### Crystals that contain tantalum: mean nearest-neighbour distance and density

The table lists the mean nearest-neighbour distance and density of 16 crystals that contain tantalum. All values were calculated with r2SCAN+D3(BJ) in VASP.

```
crystal     structure  mean nearest-neighbour distance (Å)  density (g/cm³)
TaNbW2S8           Cm                                2.418             6.65
TaW3S8          P-6m2                                2.420             7.48
TaWS4             R3m                                2.435             7.36
TaS2              R3m                                2.466             6.98
ZrTaS4           P2/m                                2.484             5.32
TaPt2Se4S2       P3m1                                2.486             8.27
TaWSe2S2        P-6m2                                2.498             8.14
Zr3TaS8          P2/m                                2.514             4.53
Ta2ReSe4S2       P3m1                                2.522             8.01
TaWTe2S2           Cm                                2.530             8.61
TaReTe2S2        P3m1                                2.535             8.61
TaWMo2Se8        Pmm2                                2.537             7.89
ZrTaW2Se8        Pmm2                                2.562             8.00
TaNbTe2S2        P3m1                                2.578             7.05
Ti2TaSnSe8       P2/m                                2.583             6.05
TaTlSe4         P-6m2                                2.706             8.02
```

In the table, 3 crystals contain zirconium. Their mean density is 5.95 g/cm³, compared with 7.62 g/cm³ for the rest. There is no obvious link between the density and the mean nearest-neighbour distance here.